The table below lists the density and mean nearest-neighbour distance of 11 crystals of space group Cm that contain silicon, as calculated with r2SCAN in GPAW. The mean atomic mass was determined from the chemical formula and not from the calculations.

<table>
<tr><th>crystal</th><th>mean atomic mass (u)</th><th>density (g/cm³)</th><th>mean nearest-neighbour distance (Å)</th></tr>
<tr><td>Si3Ge</td><td>39.22</td><td>3.0</td><td>2.3571</td></tr>
<tr><td>CoNiPdRuSi8</td><td>45.82</td><td>5.4</td><td>2.3289</td></tr>
<tr><td>SiGe7</td><td>67.06</td><td>4.9</td><td>2.4317</td></tr>
<tr><td>Si5Ge2C3</td><td>32.17</td><td>3.8</td><td>2.0053</td></tr>
<tr><td>Si7Sn5</td><td>65.85</td><td>4.2</td><td>2.4729</td></tr>
<tr><td>Si2Ge9Sn</td><td>69.05</td><td>4.9</td><td>2.4440</td></tr>
<tr><td>ZrSi5Ge6</td><td>55.62</td><td>4.3</td><td>2.4156</td></tr>
<tr><td>Si7Sn2C</td><td>44.60</td><td>3.7</td><td>2.2395</td></tr>
<tr><td>Si7Ge3Sn2</td><td>54.33</td><td>3.9</td><td>2.4236</td></tr>
<tr><td>Co2NiRuSi8</td><td>41.86</td><td>5.2</td><td>2.3156</td></tr>
<tr><td>Si3GeC4</td><td>25.62</td><td>3.9</td><td>1.7645</td></tr>
</table>

The mean nearest-neighbour distance ranged from 1.7645 Å for Si3GeC4 to 2.4729 Å for Si7Sn5. A higher mean atomic mass was usually found in the crystals whose mean nearest-neighbour distance was larger. Compared with Si7Sn2C, Si3Ge had a larger mean nearest-neighbour distance, 2.3571 Å against 2.2395 Å, and yet a lower mean atomic mass, 39.22 u against 44.60 u, contrary to the tendency.